Results for films with (010) faces: density of states near the Fermi level and work function

Scope: 10 films with (010) faces. Quantities: density of states near the Fermi level and work function. All were calculated with PBE in SIESTA.

| crystal | crystal structure | film | DOS within 0.2 eV of the Fermi level (states/eV per atom) | work function (eV) |
|---|---|---|---|---|
| HfTi2N3(010) | Immm | 4.4 Å | 0.521 | 2.106 |
| TiWSi2(010) | – | 8 Å, W at the surface | 0.670 | 4.051 |
| TiRe(010) | Cmmm | 18.2 Å | 1.142 | 4.351 |
| MnNiP(010) | Pnma | 5.2 Å | 0.658 | 4.424 |
| BeAl2Ni3(010) | – | 12 Å, Al at the surface | 0.505 | 4.482 |
| NiPdSi2(010) | P2_1/m | 6.8 Å | 0.395 | 4.500 |
| GaPd2(010) | Pnma | 4.1 Å | 0.443 | 4.589 |
| NiSi(010) | Pmmn | 8.2 Å | 0.320 | 4.628 |
| Ni2PtGe3(010) | – | 10 Å, Pt at the surface | 0.358 | 4.668 |
| Pt3Te4Se2(010) | Cm | 6.0 Å | 0.485 | 5.005 |

Crystals with a larger work function mostly have a lower density of states near the Fermi level. Compare TiRe(010) and HfTi2N3(010). Work function: 4.351 eV and 2.106 eV. Density of states near the Fermi level: 1.142 states/eV per atom and 0.521 states/eV per atom. So TiRe(010) has the larger work function but the higher density of states near the Fermi level. Pt3Te4Se2(010) has the largest work function in the table, at 5.005 eV. HfTi2N3(010) has the smallest, at 2.106 eV. The 3 crystals that contain titanium have a mean work function of 3.503 eV. The others average 4.614 eV.